Calculated lattice parameter a, lattice parameter b and formation energy for crystals of space group Amm2 that contain hydrogen

The table lists the lattice parameter a, lattice parameter b and formation energy of 10 crystals of space group Amm2 that contain hydrogen, calculated with MACE-MPA-0 in MACE 0.3.16.

| crystal | a (Å) | b (Å) | formation energy (eV/atom) |
|---|---|---|---|
| MgFeSn2H6 | 5.491 | 3.2026 | 0.21 |
| MgCuSn2H6 | 5.873 | 3.3032 | 0.18 |
| TiFe2SnH2 | 4.339 | 3.0051 | 0.03 |
| TaCrH | 4.117 | 3.3159 | 0.01 |
| TiCrH | 3.989 | 3.2511 | -0.06 |
| TaNiH | 4.131 | 3.6951 | -0.09 |
| ZrTiFe2H2 | 4.229 | 2.9790 | -0.25 |
| HfTiFe2H2 | 4.211 | 2.9641 | -0.28 |
| YTi2CoH6 | 4.317 | 3.5165 | -0.38 |
| Zr2VCoH6 | 4.393 | 3.5541 | -0.40 |

The formation energy ranges from -0.40 eV/atom for Zr2VCoH6 to 0.21 eV/atom for MgFeSn2H6. Knowing the lattice parameter a tells us little about the formation energy here. Whether every one of these crystals can be made remains open, since calculations of this kind do not show it. Some exist only on paper.